Table of surface energy and mean nearest-neighbour distance for films that contain carbon

For 7 films that contain carbon, the surface energy and mean nearest-neighbour distance were calculated with PET-OMat-S using UPET. The results are given in the table below.

| crystal | crystal structure | film | surface energy (J/m²) | mean nearest-neighbour distance (Å) |
|---|---|---|---|---|
| Ta2NbSiC2(110) | I4mm | 4.4 Å | 1.70 | 2.1640 |
| NbWMoC3(010) | Amm2 | 4.4 Å | 3.16 | 2.0927 |
| KAgMo2C2(11-20) | P-6m2 | 4.7 Å | 1.00 | 2.2418 |
| NbC(001) | rock salt | 11.1 Å | 1.11 | 2.1767 |
| Si3SnC4(11-20) | P3m1 | 8.0 Å | 1.91 | 1.8757 |
| TiNb2C3(010) | Immm | 6.7 Å | 1.34 | 2.1663 |
| YCoC2(010) | Amm2 | 9.0 Å | 2.28 | 1.8015 |

Of the crystals in the table, KAgMo2C2(11-20) had the largest mean nearest-neighbour distance (2.2418 Å) and YCoC2(010) the smallest mean nearest-neighbour distance (1.8015 Å). Crystals with a larger mean nearest-neighbour distance generally had a lower surface energy, although the trend was not strict. An exception was NbWMoC3(010), whose mean nearest-neighbour distance of 2.0927 Å exceeded the 1.8757 Å of Si3SnC4(11-20), while its surface energy of 3.16 J/m² was higher than the 1.91 J/m² of Si3SnC4(11-20).